### Crystals that contain selenium: density, band gap and volume per atom

We calculate the density, band gap and volume per atom of 12 crystals that contain selenium. We use r2SCAN+rVV10 and run the calculations in VASP. The table below shows the results. The mean atomic mass is not a calculated result. It follows from the formula alone.

```
crystal  structure  density (g/cm³)  band gap (eV)  volume per atom (Å³)  mean atomic mass (u)
YHSe         P-6m2            5.660          2.040                16.515                    56
GaInSe2         Cm            5.603          1.195                25.376                    86
SiSeS         P3m1            3.860          0.971                19.947                    46
CdSe4S      Pmn2_1            3.976          0.844                32.041                    77
GeSnSe2     P2_1/m            5.685          0.795                25.507                    87
As2Se3        C2/m            5.326          0.762                24.117                    77
Pb2SeS      P4/mmm            7.933          0.441                27.495                   131
PbSe        P6_3mc            7.428          0.198                31.988                   143
Hg4SeS3      P-43m            7.618          0.000                26.636                   122
Ni3Se2         R32            7.548          0.000                14.696                    67
CrSe2        Fd-3m            5.595          0.000                20.767                    70
PdTeSe        P3m1            7.861          0.000                22.038                   104
```

The volume per atom of CdSe4S is 32.041 Å³. This is the largest value here. The smallest value belongs to Ni3Se2, at 14.696 Å³. Crystals with a higher mean atomic mass mostly have a larger volume per atom as well. An exception is PdTeSe against CdSe4S: PdTeSe has the higher mean atomic mass of the two (104 u against 77 u), yet its volume per atom of 22.038 Å³ is smaller than that of CdSe4S (32.041 Å³).